# The lattice parameter c, elastic constant C33 and elastic constant C13 of crystals of space group P422

The table below holds the lattice parameter c, elastic constant C33 and elastic constant C13 of 20 crystals of space group P422. All values were calculated with PET-OMat-S in UPET.

| crystal | c (Å) | C33 (GPa) | C13 (GPa) |
|---|---|---|---|
| In8Co2AgAu | 5.59 | 80.96 | 47.37 |
| TaSbS8 | 6.98 | 98.76 | 8.52 |
| HfTi2NbO8 | 4.89 | 455.27 | 137.26 |
| TaNbTe8 | 6.66 | 84.58 | 9.74 |
| TaVS8 | 6.05 | 152.92 | 10.80 |
| TaVSe8 | 6.27 | 90.02 | 19.26 |
| ZrHfGe2O8 | 4.73 | 440.54 | 134.31 |
| ZrMoTe8 | 6.96 | 60.08 | 4.67 |
| HfTi2VO8 | 4.85 | 478.24 | 129.64 |
| TaNbSe8 | 6.31 | 130.08 | 17.20 |
| TiWTe8 | 6.72 | 75.90 | 14.72 |
| TaNbS8 | 6.13 | 142.69 | 17.65 |
| Nb8GaNi2Si | 5.01 | 269.79 | 130.40 |
| In8Ni2AgAu | 5.48 | 96.00 | 51.18 |
| Nb8AlNi2Si | 5.01 | 270.51 | 128.98 |
| TaWSe8 | 6.20 | 129.87 | 19.77 |
| Nb8Ni2SiSb | 5.22 | 248.40 | 130.69 |
| ZrWS8 | 6.22 | 144.40 | 14.29 |
| HfTi2RuO8 | 4.90 | 476.41 | 136.26 |
| ZrWSe8 | 6.42 | 122.49 | 12.53 |

In the table, the highest elastic constant C13 belongs to HfTi2NbO8 (137.26 GPa) and the lowest elastic constant C13 to ZrMoTe8 (4.67 GPa). Crystals with a larger lattice parameter c tend to have a lower elastic constant C13. A counterexample is TaVSe8, whose lattice parameter c of 6.27 Å is larger than the 6.05 Å of TaVS8, while its elastic constant C13, 19.26 GPa, is higher than the 10.80 GPa found for TaVS8. In the series TaNbS8 17.65 GPa, TaNbSe8 17.20 GPa, TaNbTe8 9.74 GPa, one element descends its group and the elastic constant C13 declines steadily. The mean elastic constant C13 is 134.37 GPa for the 4 crystals that contain hafnium and 39.86 GPa for all others.